## Gap between filled and empty levels and substitution energy in a set of point defects in crystals that contain lithium

For 7 point defects in crystals that contain lithium, the table lists the gap between filled and empty levels and substitution energy as computed with r2SCAN. I ran all calculations in the unnamed code.

```
crystal   crystal structure                      defect  gap between filled and empty levels (eV)  substitution energy (eV)
Li7TaO6                  R3  Na-doped, cell of 28 atoms                                       4.9                     1.377
LiH               rock salt  Mn-doped, cell of 54 atoms                                       1.4                     1.848
LiAlO2             P4_12_12  Co-doped, cell of 32 atoms                                       0.9                     5.894
LiZrAlPd              F-43m  Na-doped, cell of 32 atoms                                       0.9                     1.519
Li3Bi                 Fm-3m  Pb-doped, cell of 32 atoms                                       0.0                     2.513
LiF               rock salt   O-doped, cell of 54 atoms                                       0.0                     5.015
LiAsSe2                C2/m  Si-doped, cell of 32 atoms                                       0.0                     0.159
```

I find no clear relation between the gap between filled and empty levels and the substitution energy in this set. Of all entries, Co-doped LiAlO2 has the highest substitution energy (5.894 eV) and Si-doped LiAsSe2 the lowest (0.159 eV).

The energies I report are for neutral defects, where the exchanged atoms come from or go to the pure elements.